Calculated lattice parameter c and shear modulus, crystals of space group P-42m that contain phosphorus

The following table holds lattice parameter c and shear modulus of 6 crystals of space group P-42m that contain phosphorus, as computed with PBEsol in Quantum ESPRESSO. The column of mean atomic mass comes from the chemical formula alone.

| crystal | c (Å) | shear modulus (GPa) | mean atomic mass (u) |
|---|---|---|---|
| Al4Sb2AsP | 5.8691 | 34.79 | 57.2 |
| AlGaB2P4 | 5.1792 | 78.79 | 30.3 |
| Al4SbAs2P | 5.7414 | 37.50 | 51.3 |
| In4SbAsP2 | 6.1038 | 25.78 | 89.7 |
| Ga4SbAs2P | 5.7139 | 40.76 | 72.7 |
| In4SbAs2P | 6.1308 | 24.72 | 95.2 |

Among these crystals, AlGaB2P4 shows the highest shear modulus (78.79 GPa), while In4SbAs2P shows the lowest (24.72 GPa). The lattice parameter c and the shear modulus put the crystals in precisely opposite order. The 3 crystals that contain aluminium have a mean shear modulus of 50.36 GPa. The others average 30.42 GPa. The shear modulus goes up and down along the group: Al4SbAs2P 37.50 GPa, Ga4SbAs2P 40.76 GPa, In4SbAs2P 24.72 GPa. Only one element differs between neighbours.